Crystals that contain sulfur: calculated density, mean nearest-neighbour distance and minimum direct gap

Using VASP 6.6.1 at the r2SCAN+rVV10 level, we calculated the density, mean nearest-neighbour distance and minimum direct gap of 9 crystals that contain sulfur. The results are tabulated below. The calculations do not produce the mean atomic mass, which is determined by the formula of each crystal.

```
crystal            density (g/cm³)  mean atomic mass (u)  mean nearest-neighbour distance (Å)  minimum direct gap (eV)
MgPb2SeS2 (P-3m1)              6.7                 96.97                                 2.85                    1.179
GeSnSeS (P2_1/m)               5.2                 75.59                                 2.52                    1.149
PtSn3S8 (C2/m)                 5.1                 67.31                                 2.49                    1.368
Ge4Se3S (Pm)                   5.0                 69.94                                 2.51                    1.129
HfSeS (Pm)                     6.7                 96.51                                 2.58                    0.867
GeSnS2 (Cm)                    4.7                 63.86                                 2.56                    0.270
HfPtSe2S2 (P3m1)               7.5                 99.27                                 2.51                    1.375
GeSnTeS (R3m)                  5.6                 87.75                                 2.77                    0.458
Mo2TeS3 (P3m1)                 5.8                 69.28                                 2.46                    0.901
```

As a rule, though not in every case, the density is higher where the mean atomic mass is higher. Compare GeSnSeS with Mo2TeS3: the former has the higher mean atomic mass, at 75.59 u against 69.28 u, but its density of 5.2 g/cm³ is lower than the 5.8 g/cm³ of Mo2TeS3. GeSnSeS has the heavier atoms, yet Mo2TeS3 is the denser crystal. This comes from the larger volume per atom of GeSnSeS, 24.277 Å³ against 19.710 Å³. The 4 crystals that contain germanium have a mean density of 5.1 g/cm³, compared with 6.4 g/cm³ for the rest.